Listed below are the mean nearest-neighbour distance and surface energy of 11 films with (110) faces, as calculated using PBEsol and the VASP code.

| crystal | crystal structure | film | mean nearest-neighbour distance (Å) | surface energy (J/m²) |
|---|---|---|---|---|
| CsI(110) | CsCl type | 15.9 Å | 3.8738 | 0.130 |
| PbS(110) | rock salt | 18.8 Å | 2.8425 | 0.477 |
| K2Zn6O7(110) | P4_2/mnm | 7.7 Å | 1.9929 | 0.986 |
| NiPdSi2(110) | Pmm2 | 6.8 Å | 2.3540 | 1.069 |
| LuS(110) | rock salt | 11.3 Å | 2.6167 | 1.179 |
| SiO2(110) | rutile | 11.8 Å | 1.7325 | 1.345 |
| RuS2(110) | Pa-3 | 5.9 Å | 2.1812 | 2.098 |
| TaC(110) | zinc blende | 5.1 Å | 2.0296 | 2.373 |
| WMoSi4(110) | P4/mmm | 9.0 Å | 2.5297 | 2.488 |
| TaRe2(110) | I4/mmm | 4.5 Å | 2.5322 | 2.857 |
| WMo(110) | CsCl type | 6.7 Å | 2.6609 | 3.425 |

In the present data, the mean nearest-neighbour distance gives no reliable indication of the surface energy. The mean nearest-neighbour distance of LuS(110) (2.6167 Å) is close to that of WMo(110) (2.6609 Å), whereas the surface energy is clearly different, 1.179 J/m² against 3.425 J/m². Among the crystals considered, CsI(110) has the largest mean nearest-neighbour distance (3.8738 Å) and SiO2(110) the smallest (1.7325 Å).